# Calculated surface energy, ionisation energy and minimum direct gap of films with (010) faces

The following table covers 16 films with (010) faces. Their surface energy, ionisation energy and minimum direct gap are not measured values but results of PBE calculations that I carried out with Quantum ESPRESSO.

```
crystal         crystal structure    film  surface energy (J/m²)  ionisation energy (eV)  minimum direct gap (eV)
TiO2(010)                    Pnma   7.5 Å                   0.35                   7.706                      3.3
BaCl2(010)                   Pnma   7.1 Å                   0.25                   7.371                      5.2
LiNO2(010)                   Imm2  12.9 Å                   0.24                   7.024                      1.9
CaTi2O5(010)                 Pmmn   5.9 Å                   0.64                   6.686                      3.7
YNbO4(010)                   Imm2  13.2 Å                   0.70                   6.613                      3.8
ZnCdO2(010)                    Cm   3.4 Å                   0.59                   5.647                      1.5
Ta2O5(010)                   Cmmm   6.6 Å                   0.63                   5.619                      3.0
Cd3TeSeS(010)                  Cm   6.6 Å                   0.27                   5.578                      1.5
Ba2TaBiO6(010)               C2/m  12.2 Å                   0.59                   5.226                      2.6
SnS(010)                     Pnma   4.0 Å                   0.23                   5.080                      1.4
GaIn4Sb5(010)                  Cm   4.6 Å                   0.29                   4.806                      1.3
GaIn3Sb4(010)                  Cm  11.6 Å                   0.36                   4.529                      0.5
SnPbTeS(010)                   Cm   6.6 Å                   0.34                   4.455                      0.7
HfGeN2O(010)                   Cc   9.3 Å                   1.32                   4.452                      1.6
Sc2GaN3(010)                 Immm   9.0 Å                   0.93                   4.067                      1.1
Ba2PdO3(010)                 Immm   8.3 Å                   0.79                   3.043                      0.3
```

- Where one crystal has a larger minimum direct gap than another, its ionisation energy is in most cases higher too.
- Ba2TaBiO6(010) does not fit this tendency: its minimum direct gap is larger than that of ZnCdO2(010) (2.6 eV against 1.5 eV), yet its ionisation energy is lower (5.226 eV against 5.647 eV).
- Crystals that contain gallium, of which there are 3, average 1.0 eV in minimum direct gap, while the others average 2.3 eV.
- The minimum direct gap is largest for BaCl2(010) and smallest for Ba2PdO3(010), with values of 5.2 eV and 0.3 eV.